Comparison of crystals that contain phosphorus by minimum optical phonon frequency, formation energy, mean nearest-neighbour distance and maximum zone-centre phonon frequency without LO shift

Calculated values of minimum optical phonon frequency, formation energy, mean nearest-neighbour distance and maximum zone-centre phonon frequency without LO shift for 12 crystals that contain phosphorus are collected in the table. All calculations used MACE-MPA-0 and were run in MACE.

| crystal | min. optical phonon at Γ (cm⁻¹) | formation energy (eV/atom) | mean nearest-neighbour distance (Å) | max. phonon at Γ, no LO shift (cm⁻¹) |
|---|---|---|---|---|
| Zn2InPO2 (I4/mmm) | −47.68 | −0.7927 | 2.2071 | 454.91 |
| Al4In2As5P (Cm) | 52.71 | −0.4004 | 2.4811 | 398.47 |
| TaNbWP3 (P3m1) | 87.86 | −0.7617 | 2.4713 | 288.03 |
| Ag2P (P6/mmm) | −81.79 | 0.4139 | 2.7337 | 160.40 |
| GaB5P6 (Cm) | 88.87 | −0.2675 | 1.9865 | 569.84 |
| MoP2 (C2/m) | 143.25 | −0.4658 | 2.4107 | 332.47 |
| Ge3P4 (P31c) | 45.66 | 0.1242 | 2.3407 | 358.82 |
| MoP2 (Pa-3) | −154.68 | 0.0737 | 2.3091 | 314.77 |
| Nb4AsP3 (Cm) | 127.94 | −0.8943 | 2.5320 | 293.07 |
| BaLiP (P-62m) | 70.76 | −0.8378 | 3.0073 | 257.12 |
| GaBP2 (R3m) | 118.36 | −0.1164 | 2.0772 | 549.99 |
| Ga4As3P (Pmm2) | 73.50 | −0.3712 | 2.4341 | 332.88 |

The mean nearest-neighbour distance broadly decreases as the maximum zone-centre phonon frequency without LO shift increases across the table. Compared with MoP2 (Pa-3), Al4In2As5P has a higher maximum zone-centre phonon frequency without LO shift (398.47 cm⁻¹ against 314.77 cm⁻¹) but a larger mean nearest-neighbour distance (2.4811 Å against 2.3091 Å), contrary to the trend. BaLiP has the largest mean nearest-neighbour distance in the table, at 3.0073 Å, and GaB5P6 the smallest, at 1.9865 Å. In the table of phonon frequencies, a negative value marks an imaginary frequency, which shows that the structure is not stable in this form. These calculations say nothing about whether each crystal can be made. Some of them exist only on paper.